### Films that contain thallium: ionisation energy and minimum direct gap

For 6 films that contain thallium we computed the ionisation energy and minimum direct gap with LDA in GPAW, and the results are collected in the table. The crystal structures were relaxed beforehand with r2SCAN, a different method from the one used for these values.

```
crystal       crystal structure    film  ionisation energy (eV)  minimum direct gap (eV)
InTlTe2(101)             I4/mcm  10.9 Å                   5.091                     1.06
TlS(100)                 I4/mcm   7.7 Å                   5.942                     1.33
YTlS2(11-20)               R-3m   7.9 Å                   5.049                     2.08
TlBS3(010)               P2_1/c  11.8 Å                   4.790                     1.97
GaTlSe2(100)             I4/mcm  11.9 Å                   5.945                     0.61
TlI(110)              CsCl type  14.9 Å                   5.744                     1.84
```

The largest minimum direct gap belongs to YTlS2(11-20) (2.08 eV), the smallest minimum direct gap to GaTlSe2(100) (0.61 eV). A lower ionisation energy is usually found in the crystals with a larger minimum direct gap, although not in every case. Compare TlS(100) with InTlTe2(101). Although TlS(100) has a larger minimum direct gap (1.33 eV versus 1.06 eV), its ionisation energy is higher (5.942 eV versus 5.091 eV). The mean minimum direct gap is 1.79 eV among the 3 crystals that contain sulfur and 1.17 eV among the rest.